# The calculated density of states near the Fermi level and change in volume per atom of a set of point defects in crystals that contain nickel

Here are 15 point defects in crystals that contain nickel, each with its density of states near the Fermi level and change in volume per atom as calculated using PBEsol in VASP.

```
crystal     crystal structure                      defect  DOS within 0.4 eV of the Fermi level (states/eV per atom)  change in volume (%)
NiIrSi2                Pmn2_1                    12.5% Cu                                                        0.2                  -0.8
NiPd2PtSi4                 Pm                    12.5% Au                                                        0.3                   0.9
CoNi3Si4                   R3  Mn-doped, cell of 32 atoms                                                        0.3                   0.2
NiPdSiGe                 Pmm2                      25% Cu                                                        0.4                   1.3
Al4NiPt2Ir               Pmm2                    6.25% Cd                                                        0.4                   1.7
Mg3Ni3As4               P-43m  Al-doped, cell of 30 atoms                                                        0.4                  -0.6
Al4CoNi3                 R-3m  Ru-doped, cell of 32 atoms                                                        0.5                   1.1
ScNi2Sb               Heusler  Ga-doped, cell of 32 atoms                                                        0.5                  -1.1
Al3NiPtRh                P4mm                    16.7% Fe                                                        0.6                  -0.6
NiS2                     Pa-3                    12.5% Se                                                        0.7                   2.5
ScNi2             cubic Laves  Ta-doped, cell of 24 atoms                                                        0.8                  -0.9
Fe3Co4Ni5                  Pm                      20% Au                                                        0.9                   5.7
Fe6CoNi2Pd               P4mm                    16.7% Ga                                                        0.9                   0.7
ZrNi2             cubic Laves                      25% Fe                                                        1.1                  -0.5
NiPt                   P4/mmm  Pd-doped, cell of 32 atoms                                                        1.5                  -0.1
```

Plotting the change in volume per atom against the density of states near the Fermi level for these crystals would give a scatter with no clear trend.